# Calculated ionisation energy and minimum direct gap for films with (001) faces that contain oxygen

Listed here are 9 films with (001) faces that contain oxygen together with their ionisation energy and minimum direct gap, which were obtained from HSE06@PBE calculations in GPAW. Structural relaxation had been carried out separately with PBE, prior to the calculations reported here.

```
crystal        crystal structure    film  ionisation energy (eV)  minimum direct gap (eV)
ZrO2(001)               I4_1/amd   5.4 Å                     7.1                     5.64
SiO2(001)               P4_12_12  10.6 Å                     9.5                     5.57
YNbO4(001)                  P2/c   5.3 Å                     8.5                     6.03
BaO2(001)                 I4/mmm  13.8 Å                     5.7                     4.07
SrO(001)               rock salt  13.0 Å                     4.9                     3.81
Hf2S3O(001)                 P2_1   6.6 Å                     6.5                     2.69
HfSiO4(001)               P2_1/c   5.0 Å                     7.4                     5.05
KNa2AuO2(001)               Pnnm   4.0 Å                     3.4                     2.64
ZnWO4(001)                  P2/c   7.5 Å                     8.8                     4.77
```

Across the table, the minimum direct gap ranges from 2.64 eV for KNa2AuO2(001) to 6.03 eV for YNbO4(001). Crystals with a larger minimum direct gap tend to have a higher ionisation energy as well. One deviation concerns ZrO2(001) and ZnWO4(001), where the minimum direct gap is larger for ZrO2(001) (5.64 eV, compared with 4.77 eV for ZnWO4(001)) but the ionisation energy of ZrO2(001) (7.1 eV) is lower than that of ZnWO4(001) (8.8 eV). Close agreement in minimum direct gap between Hf2S3O(001) (2.69 eV) and KNa2AuO2(001) (2.64 eV) is not matched by their ionisation energy, which is 6.5 eV and 3.4 eV.